This table collects Drude plasma energy and c-axis product of resistivity and mean free path for 10 crystals that contain tellurium, each calculated with PBE+D3(BJ) in VASP. Calculations of this kind do not show whether all of these crystals can be made, and some exist only on paper.

| crystal | structure | Drude plasma energy (eV) | c-axis product of resistivity and mean free path (×10⁻¹⁶ Ω m²) |
|---|---|---|---|
| NbMoTe2Se2 | P3m1 | 1.6 | 1101.040 |
| Zr2Te2SeS | P3m1 | 2.1 | 404.894 |
| Hf2TeSeS2 | P3m1 | 2.3 | 348.500 |
| ZrMoTeS3 | P3m1 | 2.3 | 327.640 |
| NbTe2 | P6_3/mmc | 3.0 | 42.102 |
| Pt2TeSe3 | P3m1 | 3.5 | 27.044 |
| PtTeSe | P3m1 | 4.0 | 22.384 |
| TaTe2 | R-3m | 4.2 | 36.711 |
| Pd2Te2SeS | P3m1 | 5.0 | 16.591 |
| PdTeSe | P3m1 | 5.4 | 15.794 |

As a rule, the entries with a larger c-axis product of resistivity and mean free path are those with a lower Drude plasma energy. Compare TaTe2 with Pt2TeSe3. TaTe2 has the larger c-axis product of resistivity and mean free path, 36.711 ×10⁻¹⁶ Ω m² against 27.044 ×10⁻¹⁶ Ω m², and still its Drude plasma energy of 4.2 eV is higher than the 3.5 eV of Pt2TeSe3.